**Beryllium-doped crystals: computed change in volume per atom, distance to the site's neighbours and density of states near the Fermi level**

This entry collects change in volume per atom, distance to the site's neighbours and density of states near the Fermi level of 7 beryllium-doped crystals, each obtained with r2SCAN in VASP.

```
crystal  crystal structure                      defect  change in volume (%)  mean distance to neighbours (Å)  DOS within 0.4 eV of the Fermi level (states/eV per atom)
IrO2              P4_2/mnm  Be-doped, cell of 24 atoms                  -3.4                             1.89                                                      0.440
Fe                     bcc  Be-doped, cell of 32 atoms                  -1.2                             2.43                                                      0.749
Al                  I4/mmm  Be-doped, cell of 36 atoms                  -1.2                             2.76                                                      0.330
WSi2                I4/mmm  Be-doped, cell of 27 atoms                  -0.7                             2.59                                                      0.214
Ru                     hcp  Be-doped, cell of 36 atoms                  -0.6                             2.67                                                      0.811
FeCo             CsCl type  Be-doped, cell of 32 atoms                  -0.6                             2.44                                                      0.493
NiSi2             fluorite  Be-doped, cell of 24 atoms                   0.5                             2.33                                                      0.269
```

No clear link between change in volume per atom and distance to the site's neighbours appears among these crystals.